**Calculated Drude plasma energy and product of resistivity and mean free path of crystals that contain iridium**

For 6 crystals that contain iridium, the table gives the Drude plasma energy and product of resistivity and mean free path as calculated with PBE in FLEUR MaX-R8.1. The mean atomic mass is not a calculated result. It follows from the formula.

```
crystal           Drude plasma energy (eV)  resistivity × mean free path (×10⁻¹⁶ Ω m²)  mean atomic mass (u)
AlIr (CsCl type)                      4.36                                        23.0                109.60
IrMo (R-3m)                           8.19                                         5.5                144.09
NiIr (P4/mmm)                         7.14                                         4.8                125.46
CuIr (P4/mmm)                         7.28                                         4.5                127.88
PtIr (P4/mmm)                         8.35                                         4.0                193.65
RhIr (P4/mmm)                         9.58                                         3.7                147.56
```

As a rule, where the mean atomic mass is higher, the Drude plasma energy is higher too. One departure is seen for PtIr, whose mean atomic mass of 193.65 u is higher than the 147.56 u of RhIr, while its Drude plasma energy of 8.35 eV is lower than the 9.58 eV of RhIr.